### Computed distance to the site's neighbours and change in volume per atom across a set of point defects in crystals that contain selenium

The table below lists the distance to the site's neighbours and change in volume per atom of 12 point defects in crystals that contain selenium, all calculated with PET-OMat-S+D3(BJ) in UPET 0.3.1.

```
crystal    crystal structure                                              defect  mean distance to neighbours (Å)  change in volume (%)
SnSeS                 P6_3mc  12.5% Sb, +1.6% biaxial strain in the (0001) plane                             2.94                −2.188
Ga2TeSe                P-6m2                                               25% I                             2.94                −0.605
Mo2SeS3                 P3m1                          Bi-doped, cell of 24 atoms                             2.87                 1.756
Cd5Se2S3                  Cm                                            16.7% Bi                             2.82                 1.992
InSe                   P-6m2                          Te-doped, cell of 32 atoms                             2.81                 1.498
GaAgSe2                I-42d                                              25% Pb                             2.79                 5.657
GaInSeS                P-6m2                          Cd-doped, cell of 32 atoms                             2.66                −0.482
Cd3HgSeS3               P3m1                                            8.33% In                             2.58                 0.380
MoSeS                  P-3m1                          As-doped, cell of 24 atoms                             2.57                −0.647
Cd2SeS                  P3m1                                            12.5% As                             2.56                 0.827
GaCuSe2                I-42d                                              25% Hf                             2.54                 3.262
CdSe                wurtzite                                            5.56% Be                             2.28                −2.911
```

For these entries, knowing the change in volume per atom does not allow the distance to the site's neighbours to be judged in any clear way. The smallest change in volume per atom is found for CdSe with 5.56% Be (−2.911 %), the largest change in volume per atom for GaAgSe2 with 25% Pb (5.657 %).